Data set of crystals that contain lutetium: degree of spin polarisation near the Fermi level, maximum atomic spin moment, formation energy and density of states near the Fermi level

The table below gives degree of spin polarisation near the Fermi level, maximum atomic spin moment, formation energy and density of states near the Fermi level for 7 crystals that contain lutetium, calculated with PBE using GPAW 26.7.0.

```
crystal            structure  degree of spin polarisation (%)  max. spin moment of an atom (μB)  formation energy (eV/atom)  DOS within 0.2 eV of the Fermi level (states/eV per atom)
LuMnIn2Ni4              R-3m                             22.2                               3.5                       −0.22                                                      0.597
CsLuMn2O6              P-6m2                             19.0                               2.6                       −1.65                                                      0.128
LuFeTe3     cubic perovskite                             47.8                               2.3                        0.01                                                      1.266
Lu2Al3Fe                R-3m                             22.8                               2.0                       −0.41                                                      0.786
LuCo4Ni                P-6m2                             75.9                               1.6                       −0.14                                                      1.369
LuFe2B2               I4/mmm                              7.9                               1.5                       −0.46                                                      0.502
LuYCo4                 F-43m                             67.4                               1.2                       −0.23                                                      1.116
```

As a rule, the degree of spin polarisation near the Fermi level is higher where the density of states near the Fermi level is higher. This is a tendency, not a strict law. Compare LuFeTe3 with LuYCo4. Although LuFeTe3 has the higher density of states near the Fermi level (1.266 states/eV per atom, against 1.116 states/eV per atom), its degree of spin polarisation near the Fermi level of 47.8 % is lower than the 67.4 % of LuYCo4. The density of states near the Fermi level ranges from 0.128 states/eV per atom for CsLuMn2O6 to 1.369 states/eV per atom for LuCo4Ni.